# Band gaps of crystals of 5 elements

The band gaps of 15 crystals of 5 elements, calculated at the r2SCAN level with VASP, are listed in the table. The crystal structures were not relaxed in these calculations but taken from a prior relaxation with PBE. Unlike the other quantities, the mean atomic mass is fixed by the chemical formula and requires no calculation.

| crystal | structure | band gap (eV) | mean atomic mass (u) |
|---|---|---|---|
| Ta4NbWC2N4 | Imm2 | 0.00 | 90.0 |
| Ba2CaZr2HfO9 | Amm2 | 3.86 | 54.6 |
| CsRbTl2Bi4O8 | C2 | 2.52 | 99.4 |
| BaSrFeBiSe6 | F-43m | 0.00 | 96.4 |
| BaSrMnSnO6 | P3m1 | 2.53 | 49.5 |
| CoNi6IrSi4Ge4 | Pm | 0.00 | 62.9 |
| Sc2In2CdHgC4 | P-4m2 | 0.42 | 68.1 |
| Sc2Ta2Al3GaSi4 | C2 | 0.00 | 59.6 |
| Al2In2SbAs2P | Pm | 0.72 | 73.3 |
| TiAlRuBiO6 | R3 | 1.59 | 48.1 |
| Hf4SiGeSn2O16 | Pmmm | 2.45 | 54.5 |
| KNaPt4Se3S3 | Cm | 1.16 | 98.0 |
| AlGa3In4PN7 | Pm | 0.00 | 51.5 |
| Zr4HfTi2WN8 | I4/mmm | 0.00 | 58.4 |
| LiAgSnSbAs | Pmm2 | 0.00 | 86.0 |

When the crystals are divided according to whether they contain oxygen, mean band gaps of 2.59 eV (for the 5 that do) and 0.23 eV (for the others) are obtained. The mean atomic mass and the band gap of the listed crystals do not appear to be correlated in any clear way.